Using PBEsol as implemented in VASP, we obtain the band gap and volume per atom of 9 crystals of space group C2 that contain selenium, shown in the table. The mean atomic mass follows from the formula alone and is not a result of the calculations.

| crystal | band gap (eV) | mean atomic mass (u) | volume per atom (Å³) |
|---|---|---|---|
| Si2SeS3 | 2.64 | 39 | 22.647 |
| Si2Se3S | 2.31 | 54 | 24.527 |
| AlGaP2Se8 | 0.86 | 66 | 24.858 |
| Cd2Cu2Ag2GeSnSe8 | 0.00 | 87 | 24.872 |
| Ge2Se3S | 1.45 | 69 | 26.012 |
| AlGaIn2Te2Se2 | 0.00 | 92 | 26.904 |
| Sc4ZnCdSe8 | 1.83 | 71 | 27.774 |
| Sn2Se3S | 1.15 | 84 | 29.558 |
| Cd2TeSe | 0.44 | 108 | 31.117 |

The data show a broad trend in which the volume per atom is larger where the mean atomic mass is higher. The tendency does not hold for Cd2Cu2Ag2GeSnSe8 and Sc4ZnCdSe8. With a mean atomic mass of 87 u, Cd2Cu2Ag2GeSnSe8 exceeds Sc4ZnCdSe8 (71 u) in this respect, but its volume per atom of 24.872 Å³ is smaller than that of Sc4ZnCdSe8, which is 27.774 Å³. Along Si2Se3S 24.527 Å³, Ge2Se3S 26.012 Å³, Sn2Se3S 29.558 Å³, one element descends its group and the volume per atom rises with each step. With 31.117 Å³, Cd2TeSe tops the table in volume per atom, and Si2SeS3 comes last with 22.647 Å³.